The table summarizes the distance to the site's neighbours and change in volume per atom computed for 20 point defects in crystals that contain silicon, using the GFN1-xTB method as implemented in tblite.

```
crystal    crystal structure                                                              defect  mean distance to neighbours (Å)  change in volume (%)
Si2Ge2Sn                 R3m                                                            8.33% Ga                           2.5398                 0.302
Si5GeSn2                Cmm2                                          Ga-doped, cell of 32 atoms                           2.6208                 0.410
SiGe                   P-6m2                                          Al-doped, cell of 36 atoms                           2.5032                 0.629
Si                      R-3m                      3.12% P, −2% biaxial strain in the (111) plane                           2.3602                -0.232
SiGeSn                 P-3m1                                           P-doped, cell of 24 atoms                           2.4555                -0.738
SiGe5Sn2                P3m1                                                              25% Sb                           2.6474                 0.396
Si3Ge5Sn2              I-4m2                                          Sb-doped, cell of 30 atoms                           2.6463                 1.565
Si5Ge3                  P3m1  Sb-doped, −3% biaxial strain in the (0001) plane, cell of 32 atoms                           2.6078                 0.895
Si3Ge6Sn                 R3m                                          Ga-doped, cell of 30 atoms                           2.5591                 0.479
SiGe2                   C2/m                                          Sb-doped, cell of 24 atoms                           2.6614                 0.747
SiGeSn2                 P3m1                                                              25% In                           2.7637                -3.060
CoSi2               fluorite                                                            12.5% Pd                           2.4942                 2.505
Si3Ge3Sn2               P3m1                                          Bi-doped, cell of 32 atoms                           2.6575                 0.861
SiGe3                   P3m1                                          Al-doped, cell of 32 atoms                           2.4748                 0.670
Si5Sn                   Imm2                                          Sb-doped, cell of 30 atoms                           2.6563                -0.527
SiGe4Sn                 P2_1                                          Bi-doped, cell of 36 atoms                           2.7271                 1.361
Si3Ge                   Fmm2                                                             8.33% P                           2.4423                -1.345
Si3Sn                   C2/m                                                            12.5% Ga                           2.5712                -2.049
SiGe5                   Imm2   In-doped, +1% biaxial strain in the (001) plane, cell of 30 atoms                           2.6795                 0.277
Si6GeC5                   Cm                                                            5.56% Ga                           2.0563                 0.158
```

Within this table, the distance to the site's neighbours shows no systematic dependence on the change in volume per atom. The largest change in volume per atom is found for CoSi2 with 12.5% Pd (2.505 %), the smallest for SiGeSn2 with 25% In (-3.060 %).